Results for crystals of space group P4/mmm that contain nitrogen: mean nearest-neighbour distance, transverse speed of sound and Poisson's ratio

Calculations with SevenNet-l3i5 in SevenNet gave the mean nearest-neighbour distance, transverse speed of sound and Poisson's ratio listed here for 10 crystals of space group P4/mmm that contain nitrogen.

```
crystal   mean nearest-neighbour distance (Å)  transverse speed of sound (km/s)  Poisson's ratio
TaNbN2                                  2.216                             1.653           0.4526
HfV3N4                                  2.056                             2.593           0.4286
HfCrN2                                  2.188                             2.701           0.3605
Mn2CrGaN                                2.038                             3.484           0.2910
HfNbCN                                  2.256                             3.570           0.2949
ZrCrN2                                  2.201                             3.654           0.3307
ScHfN2                                  2.252                             3.808           0.2668
TiCrN2                                  2.090                             3.903           0.3238
NbCrCN                                  2.145                             4.124           0.3028
HfTiCN                                  2.207                             4.202           0.2444
```

No clear relation between mean nearest-neighbour distance and Poisson's ratio showed up in this table. The series TiCrN2 2.090 Å, ZrCrN2 2.201 Å, HfCrN2 2.188 Å differed in one element only, taken down a group, but the mean nearest-neighbour distance showed no steady trend.